**Calculated minimum direct gap and ionisation energy of films that contain selenium**

The table lists the minimum direct gap and ionisation energy of 10 films that contain selenium, calculated with HSEsol in VASP 6.6.1. Relaxation of the structures was done first, with PBEsol.

| crystal | crystal structure | film | minimum direct gap (eV) | ionisation energy (eV) |
|---|---|---|---|---|
| Ge3TeSeS(010) | Cm | 5.9 Å | 1.115 | 5.05 |
| Zn5Se2S3(110) | – | 10 Å, Se at the surface | 3.179 | 6.38 |
| AgAuSe2(010) | – | 8 Å, Ag at the surface | 0.694 | 4.97 |
| Zn3SeS2(11-20) | R3m | 7.7 Å | 3.537 | 6.73 |
| CsKSe(110) | half-Heusler | 14.2 Å | 2.519 | 3.95 |
| Ge2SeS(010) | Cm | 7.7 Å | 1.347 | 5.24 |
| CdHgSeS(11-20) | R3m | 6.4 Å | 1.958 | 6.18 |
| InCuSe2(110) | I-42d | 4.1 Å | 2.124 | 5.94 |
| Sb2TeSeS(010) | P2_1/m | 8.1 Å | 1.942 | 5.51 |
| Cd3TeSe2(11-20) | P3m1 | 4.4 Å | 2.728 | 6.17 |

On the whole, sorting by minimum direct gap also sorts by ionisation energy, with some departures. Compare CsKSe(110) with Ge2SeS(010): minimum direct gap 2.519 eV against 1.347 eV, ionisation energy 3.95 eV against 5.24 eV. The minimum direct gap of CsKSe(110) is larger, yet its ionisation energy is lower.